For 15 point defects in crystals that contain antimony, the distance to the site's neighbours and change in volume per atom were calculated with PBE+D3(BJ) using VASP, and the results are collected in the table below.

| crystal | crystal structure | defect | mean distance to neighbours (Å) | change in volume (%) |
|---|---|---|---|---|
| Bi5SbSe6 | P3m1 | Pb-doped, cell of 36 atoms | 3.051 | -0.18 |
| Bi3Sb3Te5Se4 | Cm | S-doped, cell of 30 atoms | 3.020 | -0.56 |
| BiSbTe2Se | R3m | 14.3% Ge | 2.989 | -0.86 |
| Sb2Te2S | R3m | Cl-doped, cell of 35 atoms | 2.979 | 1.23 |
| BiSb3Te4Se2 | Cm | Ge-doped, cell of 30 atoms | 2.967 | -1.42 |
| SbSeI | Pnma | 25% Te | 2.952 | -2.19 |
| Sb2TeSe2 | R3m | Cl-doped, +2% biaxial strain in the (0001) plane, cell of 35 atoms | 2.938 | -0.33 |
| Sb4SeS5 | Cm | Pb-doped, cell of 30 atoms | 2.928 | 0.04 |
| Bi3SbTe4Se2 | R3m | Si-doped, cell of 30 atoms | 2.887 | -1.95 |
| VSbSe4 | P-6m2 | 25% Cl | 2.877 | 1.11 |
| Sb2As2Te3Se3 | R3m | P-doped, cell of 30 atoms | 2.752 | -1.45 |
| Sb2Se3 | Pnma | 8.33% As | 2.741 | -0.88 |
| AlIn2SbAs2 | P3m1 | 12.5% Cd | 2.646 | -0.90 |
| BiSb3Te4S2 | Cm | In-doped, cell of 30 atoms | 2.625 | -0.45 |
| Sb2S3 | Pnma | 4.17% P | 2.607 | -0.29 |

The distance to the site's neighbours and the change in volume per atom do not appear to be related in any consistent way here. The largest distance to the site's neighbours in the table belongs to Pb-doped Bi5SbSe6 (3.051 Å). The smallest distance to the site's neighbours belongs to Sb2S3 with 4.17% P (2.607 Å).